Listed below are 7 films with (10-11) faces together with their band gap, electron affinity and ionisation energy. Each value is the result of an r2SCAN calculation performed in VASP. All calculations were performed on structures that had been relaxed beforehand with PBEsol.

```json
[
  {"crystal": "Li2ZrN2(10-11)", "crystal structure": "P-3m1", "film": "7.5 Å", "band gap (eV)": 1.306, "electron affinity (eV)": 2.124, "ionisation energy (eV)": 3.4},
  {"crystal": "SrAl2Si2(10-11)", "crystal structure": "P-3m1", "film": "6.5 Å", "band gap (eV)": 0.200, "electron affinity (eV)": 3.389, "ionisation energy (eV)": 3.6},
  {"crystal": "Ge(10-11)", "crystal structure": "P6_3/mmc", "film": "10.7 Å, H-capped", "band gap (eV)": 0.916, "electron affinity (eV)": 3.617, "ionisation energy (eV)": 4.5},
  {"crystal": "Si(10-11)", "crystal structure": "P6_3/mmc", "film": "10.3 Å, H-capped", "band gap (eV)": 1.051, "electron affinity (eV)": 3.713, "ionisation energy (eV)": 4.8},
  {"crystal": "TeS2(10-11)", "crystal structure": "–", "film": "10 Å, S at the surface", "band gap (eV)": 0.456, "electron affinity (eV)": 5.093, "ionisation energy (eV)": 5.5},
  {"crystal": "GaInO3(10-11)", "crystal structure": "R-3", "film": "8.6 Å", "band gap (eV)": 1.744, "electron affinity (eV)": 4.973, "ionisation energy (eV)": 6.7},
  {"crystal": "TiZnO3(10-11)", "crystal structure": "R-3", "film": "8.4 Å", "band gap (eV)": 3.143, "electron affinity (eV)": 3.827, "ionisation energy (eV)": 7.0}
]
```

The highest ionisation energy in the table belongs to TiZnO3(10-11) (7.0 eV), the lowest to Li2ZrN2(10-11) (3.4 eV). There is a general tendency for the ionisation energy to be higher in crystals with a larger electron affinity. One departure from the trend concerns TeS2(10-11) and TiZnO3(10-11). With an electron affinity of 5.093 eV, TeS2(10-11) lies above TiZnO3(10-11) at 3.827 eV, but its ionisation energy, 5.5 eV, is lower than that of TiZnO3(10-11), 7.0 eV.